Crystals of space group Pm-3m: shear modulus, Debye temperature and volume per atom

The table holds calculated shear modulus, Debye temperature and volume per atom. It covers 13 crystals of space group Pm-3m. The method is PBEsol, and the program is Quantum ESPRESSO 7.5.

```
crystal	shear modulus (GPa)	elastic Debye temperature (K)	volume per atom (Å³)
Sr3BiP	23.3	224.43	36.85
RbLi3I4	8.8	156.76	33.75
Rb4Cl3F	9.1	182.05	32.60
Pb4Te3S	27.8	192.85	31.57
KLi3I4	10.3	173.30	31.18
Rb4BrF3	10.6	188.89	28.49
Sr4SeS3	33.1	315.67	27.39
Sr3SnO	39.2	308.46	26.41
Ca4SO3	63.3	589.34	16.12
Li4H3I	19.2	397.93	15.54
Sc4SN3	130.6	789.58	12.61
KLi3F4	29.5	513.61	12.23
LiNi3H4	78.2	638.34	6.11
```

The volumes per atom mostly run against the Debye temperatures. A crystal with a higher Debye temperature usually has a smaller volume per atom. Sr3BiP and KLi3I4 run against this tendency. The Debye temperature of Sr3BiP is higher, at 224.43 K against 173.30 K. Yet its volume per atom is larger, at 36.85 Å³ against 31.18 Å³. The mean volume per atom is 31.61 Å³ for the 3 crystals that contain rubidium. For the remaining crystals it is 21.60 Å³.